**Calculated band gaps of crystals of space group P3m1 that contain sulfur**

This table gives calculated band gaps for 13 crystals of space group P3m1 that contain sulfur. The calculations used LDA and were run in FLEUR. Structural relaxation preceded the calculations and was carried out with r2SCAN. The chemical formula fixes the mean atomic mass, so this quantity requires no calculation. With LDA, calculated band gaps tend to fall below the measured values.

| crystal | mean atomic mass (u) | band gap (eV) |
|---|---|---|
| AlAgS2 | 49.7 | 1.574 |
| MgZn2SeS2 | 49.7 | 1.491 |
| Zn5CdS6 | 52.6 | 1.377 |
| Zn2SeS | 60.4 | 1.289 |
| Zn2CdS3 | 56.6 | 1.199 |
| Zn2CdSeS2 | 64.4 | 0.959 |
| ZnCdSeS | 72.2 | 0.911 |
| Pb3TeSeS | 143.4 | 0.432 |
| Zn2CdHgSe2S2 | 83.2 | 0.394 |
| Cd4Se3S | 89.8 | 0.379 |
| Hg2TeS | 140.2 | 0.000 |
| Cd5HgTe3S3 | 103.5 | 0.000 |
| Hg4Se3S | 133.9 | 0.000 |

Separating the 4 crystals that contain mercury from the rest gives mean band gap values of 0.099 eV and 1.068 eV respectively. A larger band gap tends to go with a lower mean atomic mass, although the relation is not strict. The tendency does not hold for Pb3TeSeS and Cd5HgTe3S3: Pb3TeSeS has the larger band gap of the two, 0.432 eV against 0.000 eV, but its mean atomic mass, 143.4 u, is higher than that of Cd5HgTe3S3, 103.5 u.